### Crystals that contain fluorine: maximum zone-centre phonon frequency without LO shift, formation energy, minimum direct gap and mean nearest-neighbour distance

I calculated the maximum zone-centre phonon frequency without LO shift, formation energy, minimum direct gap and mean nearest-neighbour distance of 18 crystals that contain fluorine with PBEsol in VASP 6.6.1, and the table below lists the results. Keep in mind that calculations of this kind do not establish that the crystals can be made. Some exist only on paper.

```
crystal,structure,"max. phonon at Γ, no LO shift (cm⁻¹)",formation energy (eV/atom),minimum direct gap (eV),mean nearest-neighbour distance (Å)
InHF2,P4/mmm,1812.7,-1.56,2.083,1.972
AgHF2,R-3m,1578.4,-1.27,1.407,1.470
RbO3F,R3m,992.5,-0.40,2.372,1.870
CaSnF6,Fm-3m,612.1,-3.08,5.563,2.012
CaLiF3,cubic perovskite,595.7,-3.40,6.650,2.001
CaLiAlF6,P312,577.9,-3.61,7.883,1.888
K2SnF6,Fm-3m,552.3,-2.71,5.448,2.208
Li4AgF5,C2/m,537.6,-2.51,2.791,1.996
BaPbF6,R-3m,512.2,-2.71,2.969,2.173
Mg3CdF8,Cmmm,509.0,-3.19,5.236,2.011
Au4PF,P-43m,466.6,0.05,0.402,2.201
RbYF4,R-3m,451.9,-3.71,7.162,2.308
Cs2NaBiF6,P4/mmm,422.9,-2.62,3.224,2.391
MgZnAsF,P3m1,400.7,-1.09,1.044,2.149
MgF2,fluorite,397.1,-3.43,6.960,2.132
NaBrF,I4/mmm,343.8,-1.77,1.119,2.292
NaAgF2,R-3m,317.9,-1.79,1.562,2.328
Cs2BrF,P4/mbm,205.3,-2.23,3.986,3.048
```

On the whole, the formation energy is lower where the minimum direct gap is larger. RbO3F does not fit this: its minimum direct gap is larger than that of NaBrF (2.372 eV against 1.119 eV), yet its formation energy is higher (−0.40 eV/atom against −1.77 eV/atom). In this set the minimum direct gap is smallest for Au4PF (0.402 eV) and largest for CaLiAlF6 (7.883 eV).